## Crystals of space group P4mm that contain nickel and their volume per atom, formation energy and density

This table holds calculated values for 12 crystals of space group P4mm that contain nickel. It gives their volume per atom, formation energy and density. MACE-MPA-0 in MACE 0.3.16 was used. The mean atomic mass comes from the formula, not from the calculations.

<table>
<tr><th>crystal</th><th>volume per atom (Å³)</th><th>formation energy (eV/atom)</th><th>density (g/cm³)</th><th>mean atomic mass (u)</th></tr>
<tr><td>MnFeNi2</td><td>11.332</td><td>0.00</td><td>8.359</td><td>57.04</td></tr>
<tr><td>Al3Co3Ni2</td><td>11.952</td><td>-0.22</td><td>6.515</td><td>46.89</td></tr>
<tr><td>Mn2Ni3Pd3N2</td><td>12.377</td><td>0.06</td><td>8.495</td><td>63.32</td></tr>
<tr><td>Al3Ni2Cu3</td><td>12.587</td><td>-0.22</td><td>6.414</td><td>48.62</td></tr>
<tr><td>Al3NiCuIr</td><td>12.901</td><td>-0.60</td><td>8.482</td><td>65.90</td></tr>
<tr><td>FeNi3Ir3Ge</td><td>12.968</td><td>-0.07</td><td>14.105</td><td>110.15</td></tr>
<tr><td>NiCu2Ag</td><td>13.264</td><td>0.11</td><td>9.191</td><td>73.41</td></tr>
<tr><td>AlNiRuMo</td><td>13.517</td><td>-0.31</td><td>8.682</td><td>70.67</td></tr>
<tr><td>TiAlNiRu</td><td>13.525</td><td>-0.65</td><td>7.201</td><td>58.65</td></tr>
<tr><td>NiPdGe2</td><td>14.759</td><td>-0.25</td><td>8.730</td><td>77.59</td></tr>
<tr><td>TiCdNiCu</td><td>15.066</td><td>-0.15</td><td>7.785</td><td>70.63</td></tr>
<tr><td>In4Ni3Sn</td><td>18.780</td><td>-0.06</td><td>8.334</td><td>94.26</td></tr>
</table>

The density ranges from 6.414 g/cm³ for Al3Ni2Cu3 to 14.105 g/cm³ for FeNi3Ir3Ge. The mean atomic mass and the density tend to rise together. A higher mean atomic mass mostly goes with a higher density. Compare In4Ni3Sn and Mn2Ni3Pd3N2. In4Ni3Sn has a higher mean atomic mass, 94.26 u against 63.32 u. Yet its density is lower, 8.334 g/cm³ against 8.495 g/cm³. The trend likewise fails for TiCdNiCu and MnFeNi2. With 70.63 u, TiCdNiCu has a higher mean atomic mass than MnFeNi2 at 57.04 u. But TiCdNiCu has a lower density: 7.785 g/cm³ against 8.359 g/cm³. TiCdNiCu is less dense than MnFeNi2 because its atoms take up more room. The volumes per atom are 15.066 Å³ and 11.332 Å³. This outweighs the heavier atoms of TiCdNiCu.